Calculated surface energy and mean nearest-neighbour distance for films that contain sulfur

UPET 0.3.1 was used with PET-OMAD-S for all entries. The table holds surface energy and mean nearest-neighbour distance. It covers 10 films that contain sulfur.

| crystal | crystal structure | film | surface energy (J/m²) | mean nearest-neighbour distance (Å) |
|---|---|---|---|---|
| HfSnS4(100) | P2_1 | 6.2 Å | 0.25 | 2.3940 |
| Pb2SeS(100) | P4/nmm | 4.3 Å | 0.26 | 2.7621 |
| Pb3SeS2(110) | I4/mmm | 9.0 Å | 0.29 | 2.8913 |
| Cd2SeS(11-20) | P3m1 | 4.2 Å | 0.30 | 2.4814 |
| CsLiS(11-20) | P6_3/mmc | 8.5 Å | 0.32 | 2.6003 |
| Na4SnS4(001) | P-42_1c | 14.0 Å | 0.38 | 2.5735 |
| CuAsS(100) | Pnma | 22.5 Å | 0.43 | 2.2506 |
| Cu2SnS3(010) | Cc | 5.7 Å | 0.45 | 2.2662 |
| ZnS(10-10) | wurtzite | 10.0 Å | 0.46 | 2.2649 |
| CoMo2S4(100) | C2/m | 11.3 Å | 2.70 | 2.2494 |

There is an inverse trend here. Where the surface energy is higher, the mean nearest-neighbour distance is mostly smaller. Not every pair fits. CsLiS(11-20) has the higher surface energy, 0.32 J/m² compared with 0.25 J/m² for HfSnS4(100). Its mean nearest-neighbour distance, 2.6003 Å, is larger than the 2.3940 Å of HfSnS4(100). The top value of the mean nearest-neighbour distance belongs to Pb3SeS2(110): 2.8913 Å. The bottom value belongs to CoMo2S4(100): 2.2494 Å.